# Calculated volume per atom and density of crystals of three elements

The volume per atom and density in this table belong to 10 crystals of three elements and result from calculations with PBE+D3(BJ) in GPAW 26.7.0. You do not need a calculation for the mean atomic mass, since the formula already gives it.

```
crystal            volume per atom (Å³)  mean atomic mass (u)  density (g/cm³)
ZrPt4Se10 (P-3m1)                 20.76                 110.8            8.858
Bi2SbS3 (P3m1)                    25.86                 106.0            6.805
GaIn3Se4 (P1)                     24.96                  91.3            6.070
Ga2CdSe4 (I-4)                    25.51                  81.1            5.280
SnPBr (P3m1)                      26.21                  76.5            4.848
GaCuF4 (Cmmm)                     12.82                  34.9            4.518
GeSnS4 (P3m1)                     20.90                  53.3            4.231
ZrTiS4 (P-3m1)                    19.86                  44.6            3.725
VAsO5 (P-1)                       15.02                  29.4            3.250
AlCuCl4 (P2/m)                    20.70                  38.7            3.107
```

You can see a tendency for the volume per atom to be larger where the mean atomic mass is higher. Compare ZrPt4Se10 and SnPBr: the mean atomic mass is 110.8 u for ZrPt4Se10 and 76.5 u for SnPBr, while the volume per atom is 20.76 Å³ and 26.21 Å³. So ZrPt4Se10 has the higher mean atomic mass but a smaller volume per atom. The volume per atom ranges from 12.82 Å³ for GaCuF4 up to 26.21 Å³ for SnPBr.